## Calculated Debye temperature and minimum optical phonon frequency for crystals of space group P4/mmm

The table below lists the Debye temperature and minimum optical phonon frequency of 9 crystals of space group P4/mmm, all calculated with PBE in VASP.

| crystal | elastic Debye temperature (K) | min. optical phonon at Γ (cm⁻¹) |
|---|---|---|
| NbAlCo2 | 490.5 | 161.92 |
| Al3NiAg2 | 287.9 | 58.11 |
| HfTiN2 | 624.1 | 200.12 |
| ZrHfN2 | 557.8 | 171.37 |
| MnFeNi2 | 434.5 | 145.82 |
| TiAl6W | 553.1 | 128.01 |
| MgSnTe2 | 229.6 | 41.07 |
| TiTaC2 | 702.6 | 232.15 |
| YSc2InN4 | 637.7 | 74.78 |

In the Debye temperature column the two ends are TiTaC2 and MgSnTe2: TiTaC2 has the highest Debye temperature with 702.6 K, and MgSnTe2 the lowest Debye temperature with 229.6 K. If you compare two crystals from the table, the one with the higher minimum optical phonon frequency usually also has the higher Debye temperature.

Compare NbAlCo2 with YSc2InN4. Although NbAlCo2 has a higher minimum optical phonon frequency (161.92 cm⁻¹ versus 74.78 cm⁻¹), its Debye temperature is lower (490.5 K versus 637.7 K). For the 3 crystals that contain titanium, the Debye temperature averages 626.6 K, compared with 439.7 K for all the others.